**A look at defect formation energy, maximum shift of a host atom and outward shift of the neighbours in point defects in crystals that contain tin**

The table below lists the defect formation energy, maximum shift of a host atom and outward shift of the neighbours of 6 point defects in crystals that contain tin, all calculated with PET-MAD-S 1.6 in UPET.

```
crystal  crystal structure                                             defect  defect formation energy (eV)  max. shift of a host atom (Å)  mean outward shift of neighbours (Å)
ZrSnS4                  Pc                Sn-on-Zr antisite, cell of 24 atoms                         4.705                          0.168                                   0.0
PbSnS2                Pmmm         S vacancy (next to 6 Pb), cell of 23 atoms                         2.796                          0.159                                  -0.2
Si11Sn                  Cm       Si vacancy (site 10 of 11), cell of 23 atoms                         2.671                          1.587                                  -0.4
ZnSnAs2                R3m                As-on-Zn antisite, cell of 28 atoms                         1.923                          0.164                                   0.1
CuAuSn              I4/mmm                       Au vacancy, cell of 29 atoms                         0.812                          0.141                                  -0.1
Ge3Sn                 P3m1  Sn-on-Ge antisite (site 5 of 6), cell of 32 atoms                        -0.297                          0.131                                   0.1
```

Of all the crystals here, the Si vacancy in Si11Sn has the largest maximum shift of a host atom (1.587 Å) and the Sn-on-Ge antisite in Ge3Sn the smallest (0.131 Å). The defect formation energy generally follows the maximum shift of a host atom. Crystals with a larger maximum shift of a host atom mostly show a higher defect formation energy, even if not all of them do. Compare the Si vacancy in Si11Sn with the Sn-on-Zr antisite in ZrSnS4. The Si vacancy in Si11Sn has a larger maximum shift of a host atom, 1.587 Å against 0.168 Å, and still its defect formation energy, at 2.671 eV, is lower than that of the Sn-on-Zr antisite in ZrSnS4, at 4.705 eV.